# Films with (111) faces: calculated electron affinity, mean nearest-neighbour distance and ionisation energy

In what follows, 10 films with (111) faces are compared by their electron affinity, mean nearest-neighbour distance and ionisation energy, all calculated with PBEsol in GPAW.

```
crystal,crystal structure,film,electron affinity (eV),mean nearest-neighbour distance (Å),ionisation energy (eV)
Na4Ag2S3(111),–,"11 Å, Ag at the surface",4.717,2.749,5.403
Cu2O(111),Pn-3m,12.2 Å,4.265,1.840,4.780
Na2O(111),antifluorite,19.2 Å,1.390,2.395,3.101
Rb2SnBr6(111),Fm-3m,12.3 Å,4.907,2.840,6.315
Na4Li2S3(111),–,"11 Å, Li at the surface",2.443,2.771,5.151
Si3Cl(111),–,"9 Å, H-capped, Cl at the surface",4.859,2.212,5.675
PbF2(111),fluorite,17.0 Å,2.459,2.482,6.512
Mg2Ge(111),antifluorite,18.4 Å,2.984,2.735,3.275
Rb2TiCl6(111),Fm-3m,5.7 Å,4.439,2.564,6.740
Mg4Be2Ge3(111),–,"11 Å, Be at the surface",4.598,2.682,4.905
```

Of the crystals listed, Rb2SnBr6(111) has the largest mean nearest-neighbour distance, 2.840 Å, and Cu2O(111) the smallest, 1.840 Å. No clear connection between the electron affinity and the mean nearest-neighbour distance appears in these data.